We calculate the distance to the site's neighbours, maximum atomic spin moment and gap between filled and empty levels of 12 point defects in crystals that contain fluorine with PBEsol in VASP, and the table below gives the results.

```
crystal	crystal structure	defect	mean distance to neighbours (Å)	max. spin moment of an atom (μB)	gap between filled and empty levels (eV)
CaF2	I4/mmm	6.25% O, −2% biaxial strain in the (001) plane	2.3470	0.666	0.0
Cs2PtF6	Fm-3m	16.7% O	1.8601	0.506	0.0
CrF3	R-3c	Zn-doped, cell of 32 atoms	2.0017	2.792	0.0
KMgF3	cubic perovskite	Sb-doped, cell of 40 atoms	2.2302	0.307	0.0
LiMnF3	R-3	Ni-doped, cell of 40 atoms	2.1496	4.521	0.0
LiVF3	R3c	25% Ti	2.0906	2.708	0.2
NaCoF4	Cmmm	12.5% O	1.6164	3.065	0.3
MgF2	rutile	25% O, −2.4% biaxial strain in the (001) plane	2.0084	0.712	0.4
LiF	I4/mmm	6.25% O, −1.6% biaxial strain in the (001) plane	2.0253	0.679	0.6
BeF2	P3_121	16.7% O	1.6012	0.718	0.7
Mg3CdF8	C2/m	12.5% O	2.0791	0.718	0.8
LiNbF6	R-3	4.17% O	1.9939	0.717	0.8
```

We find no clear link between maximum atomic spin moment and distance to the site's neighbours here. A close match in maximum atomic spin moment (0.718 μB for BeF2 with 16.7% O, 0.717 μB for LiNbF6 with 4.17% O) does not carry over to the distance to the site's neighbours, which is 1.6012 Å for BeF2 with 16.7% O and 1.9939 Å for LiNbF6 with 4.17% O.